The table lists the Young's modulus, longitudinal speed of sound and lattice parameter a of 7 crystals of space group P4/nmm, calculated with PBEsol in the unnamed code.

| crystal | Young's modulus (GPa) | longitudinal speed of sound (km/s) | a (Å) |
|---|---|---|---|
| TiVN | 346.6 | 8.59 | 3.013 |
| TiVC | 313.1 | 8.45 | 3.049 |
| TaNi | 231.7 | 4.95 | 3.129 |
| WMo | 364.0 | 5.71 | 3.141 |
| MgCdO2 | 171.9 | 6.18 | 3.187 |
| TiVAs | 190.8 | 6.10 | 3.415 |
| Pb2SeS | 78.8 | 3.48 | 4.245 |

Crystals with a higher Young's modulus generally have a smaller lattice parameter a. Take WMo and TiVC. The Young's modulus of WMo is higher, 364.0 GPa against 313.1 GPa, but its lattice parameter a, 3.141 Å, is larger than that of TiVC, 3.049 Å. The Young's modulus is highest for WMo, with 364.0 GPa, and lowest for Pb2SeS, with 78.8 GPa.